Computed formation energy and maximum zone-centre phonon frequency without LO shift for crystals that contain germanium

Calculations with PET-MAD-S 1.6, carried out in UPET, provided the formation energy and maximum zone-centre phonon frequency without LO shift of the 8 crystals that contain germanium given in the table.

```
crystal	formation energy (eV/atom)	max. phonon at Γ, no LO shift (cm⁻¹)
ThGeTe (I4/mmm)	-1.195	186.8
Li2GePbSe4 (I-4)	-0.773	327.9
Ge3SnS4 (Pmmm)	-0.218	227.6
TaWSi2Ge2 (Amm2)	-0.128	332.5
CdGe2SnN4 (Cm)	0.090	841.7
IrRuGe (P6_3/mmc)	0.093	265.9
Si10Ge5C (P1)	0.104	634.8
Si3GeSn2Sb8 (Pm)	0.258	361.8
```

The formation energy is highest for Si3GeSn2Sb8 (0.258 eV/atom) and lowest for ThGeTe (-1.195 eV/atom). In general, a higher formation energy is accompanied by a higher maximum zone-centre phonon frequency without LO shift. An exception to this trend is IrRuGe: its formation energy is higher than that of TaWSi2Ge2 (0.093 eV/atom vs -0.128 eV/atom), yet its maximum zone-centre phonon frequency without LO shift is lower (265.9 cm⁻¹ vs 332.5 cm⁻¹). The mean formation energy amounts to 0.078 eV/atom for the 3 crystals that contain silicon and to -0.401 eV/atom for all other crystals in the table.